# Computed minimum direct gaps across crystals that contain sulfur

Using VASP 6.6.1 with MN15-L, we obtained the minimum direct gaps of 8 crystals that contain sulfur, listed below. Structural relaxation was done separately, with PBEsol. The mean atomic mass comes from the formula alone and needs no calculation.

<table>
<tr><th>crystal</th><th>structure</th><th>mean atomic mass (u)</th><th>minimum direct gap (eV)</th></tr>
<tr><td>Ba2NiPtS6</td><td>P3m1</td><td>72</td><td>0.656</td></tr>
<tr><td>CdAu2SiS4</td><td>I-42m</td><td>83</td><td>0.911</td></tr>
<tr><td>Na2CdSiS4</td><td>I-42m</td><td>39</td><td>3.015</td></tr>
<tr><td>K2CdSiS4</td><td>I-42m</td><td>43</td><td>2.097</td></tr>
<tr><td>Zn3SeS2</td><td>P6_3mc</td><td>57</td><td>2.510</td></tr>
<tr><td>Li2CdSiS4</td><td>I-42m</td><td>35</td><td>3.899</td></tr>
<tr><td>CdAg2SiS4</td><td>I-42m</td><td>61</td><td>1.837</td></tr>
<tr><td>Zn6TeS5</td><td>P31m</td><td>57</td><td>2.628</td></tr>
</table>

The mean atomic mass and the minimum direct gap broadly move in opposite directions: where the mean atomic mass is higher, the minimum direct gap is mostly smaller. The trend does not hold for Zn6TeS5 and K2CdSiS4. Although Zn6TeS5 has the higher mean atomic mass (57 u versus 43 u), its minimum direct gap of 2.628 eV is larger than the 2.097 eV of K2CdSiS4. The series Li2CdSiS4 3.899 eV, Na2CdSiS4 3.015 eV, K2CdSiS4 2.097 eV shows a minimum direct gap that decreases at every step down the group.